## Listing of band gap and density for crystals that contain rubidium

The table lists band gap and density for 6 crystals that contain rubidium, calculated with PBE in the unnamed code.

| crystal | structure | band gap (eV) | density (g/cm³) |
|---|---|---|---|
| RbBr | P3_221 | 4.19 | 3.18 |
| RbBr | Immm | 4.20 | 3.19 |
| Rb2Nb | P6/mmm | 0.00 | 3.69 |
| RbAgBr2 | R-3m | 2.16 | 4.53 |
| RbTe4 | P-6c2 | 0.00 | 5.23 |
| Rb3Ag | P-6m2 | 0.00 | 2.15 |

The mean band gap is 3.52 eV for the 3 crystals that contain bromine and 0.00 eV for all others. No clear trend links density to band gap in this table.